### Crystals that contain tellurium: mean nearest-neighbour distance and density

We calculated the mean nearest-neighbour distance and density of 10 crystals that contain tellurium with PBE, using VASP 6.6.1. The results are collected in the table. The mean atomic mass needed no calculation beyond the formula. Volumes from PBE tend to be slightly larger than measured ones, which makes the densities slightly too low.

```
crystal             mean nearest-neighbour distance (Å)  density (g/cm³)  mean atomic mass (u)
Al3CuTe2S3 (P-62m)                                 2.34            3.224                 55.10
Au2As2TeSe2S3 (Cm)                                 2.40            5.521                 92.55
P2Te2O (P4/nmm)                                    2.40            5.254                 66.63
Ti2TeS2 (I4_1md)                                   2.41            4.181                 57.49
NbTeS (F-43m)                                      2.60            5.551                 84.19
Zn3HgTe2Se2 (P3m1)                                 2.60            5.948                101.23
CdHg4TeS4 (R3m)                                    2.61            6.783                117.06
In2CdTe2Se2 (Ama2)                                 2.70            5.262                107.88
Cd2HgTe3 (C222_1)                                  2.87            6.137                134.70
Cd5Te3Se2 (C2/m)                                   2.89            6.838                110.28
```

The density was highest for Cd5Te3Se2 (6.838 g/cm³) and lowest for Al3CuTe2S3 (3.224 g/cm³). In most cases, the crystals with the higher mean atomic mass also showed the higher density. An exception to this was found in In2CdTe2Se2 compared with NbTeS: 107.88 u against 84.19 u for the mean atomic mass, which is higher for In2CdTe2Se2, but 5.262 g/cm³ against 5.551 g/cm³ for the density, which is lower for In2CdTe2Se2. In2CdTe2Se2 was less dense than NbTeS even though its atoms were heavier. They took up more room, 34.0 Å³ per atom against 25.2 Å³, and that accounted for the difference. We split the table into the 4 crystals that contain cadmium and the rest. Their mean densities were 6.255 g/cm³ and 4.947 g/cm³.